**Films that contain cadmium: band gap and ionisation energy**

The table lists the band gap and ionisation energy of 8 films that contain cadmium, all calculated with WC in GPAW. The crystal structures were relaxed beforehand with r2SCAN, a different method from the one used here.

```
crystal,crystal structure,film,band gap (eV),ionisation energy (eV)
CdF2(111),fluorite,15.6 Å,3.0,8.2
ZnCd2SeS2(100),I-4m2,8.1 Å,1.5,5.7
ZnCdSe2(11-20),R3m,6.2 Å,1.7,5.7
CdSe(10-10),wurtzite,3.8 Å,1.7,5.6
CdSiTeC(11-20),R3m,5.8 Å,0.7,5.2
Cd2PCl(11-20),R3m,10.8 Å,0.8,4.9
Cd3TeSeS(100),Imm2,6.5 Å,1.2,5.4
CdPb2S3(100),Immm,8.0 Å,1.3,4.7
```

CdF2(111) has the highest ionisation energy in the table, 8.2 eV, while CdPb2S3(100) has the lowest, 4.7 eV. A larger band gap usually comes with a higher ionisation energy here, with some exceptions. The trend fails for CdPb2S3(100) and CdSiTeC(11-20). CdPb2S3(100) leads in band gap, 1.3 eV to 0.7 eV, and yet its ionisation energy of 4.7 eV is lower than the 5.2 eV of CdSiTeC(11-20).